Band gaps for a set of crystals that contain tin

We calculated the band gaps of 8 crystals that contain tin with LAK in VASP 6.6.1 and give the results in the table. All structures used here come from an earlier relaxation with r2SCAN. The mean atomic mass needs no calculation of the crystal. It is fixed by the chemical formula.

```
crystal,structure,band gap (eV),mean atomic mass (u)
TiGeSnC,P3m1,0.000,63
Si2Ge3SnPbC,Pm,0.000,76
SiGeSn2,P-4m2,0.607,85
SrGaSn,P6_3/mmc,0.000,92
ZnSn4Se5,I4/mmm,0.211,94
CsSnI2Br,P4/mmm,0.551,117
AuSnAs,C2,0.244,130
LuPtSn,P-62m,0.000,163
```

There is no clear connection here between the band gap and the mean atomic mass.